**Crystals of two elements compared by band gaps**

None of the values in this table are measured. The band gaps of these 7 crystals of two elements come from G0W0@PBE calculations carried out in ABINIT 10.8.3. The structures used here had already been relaxed with another method, LDA. The mean atomic mass in the table is not a calculated result. It follows directly from the chemical formula.

| crystal | mean atomic mass (u) | band gap (eV) |
|---|---|---|
| MgO (zinc blende) | 20 | 5.99 |
| GeO2 (Fd-3m) | 35 | 5.89 |
| SnF2 (fluorite) | 52 | 4.87 |
| ZnS (zinc blende) | 49 | 3.48 |
| K2Te (P6_3/mmc) | 69 | 3.00 |
| ZnSe (zinc blende) | 72 | 2.26 |
| ZnTe (zinc blende) | 96 | 2.24 |

The largest band gap in the table belongs to MgO, at 5.99 eV, and the smallest to ZnTe, at 2.24 eV. Here mean atomic mass and band gap tend to go in opposite directions: where the mean atomic mass is higher, the band gap is mostly smaller. SnF2 and ZnS run against this: SnF2 has the higher mean atomic mass (52 u against 49 u), yet its band gap is larger (4.87 eV against 3.48 eV). Going down a group changes one element at a time in ZnS 3.48 eV, ZnSe 2.26 eV, ZnTe 2.24 eV, and the band gap decreases at every step.